Density, basal-plane Drude plasma energy, formation energy and lattice parameter c of crystals of space group R-3m that contain iridium

I run PBEsol calculations in the unnamed plane-wave code for 6 crystals of space group R-3m that contain iridium, and the table shows the resulting density, basal-plane Drude plasma energy, formation energy and lattice parameter c.

```
crystal   density (g/cm³)  basal-plane Drude plasma energy (eV)  formation energy (eV/atom)  c (Å)
IrRu                17.79                                  10.1                      −0.009  13.16
PtIr                22.13                                   8.3                       0.088  13.32
NiIr                16.76                                   7.6                       0.030  12.36
PdIrO2              11.10                                   3.6                      −0.376  17.62
RhIr                17.80                                  10.0                      −0.020  13.20
Hf2Al3Ir            10.63                                   3.7                      −0.698  12.59
```

Of all the crystals here, IrRu comes out with the highest basal-plane Drude plasma energy (10.1 eV), while PdIrO2 has the lowest (3.6 eV). Crystals with a higher density mostly have a higher basal-plane Drude plasma energy as well, though not without exception. Against this tendency, PtIr has a higher density than IrRu (22.13 g/cm³ against 17.79 g/cm³) and yet a lower basal-plane Drude plasma energy (8.3 eV against 10.1 eV).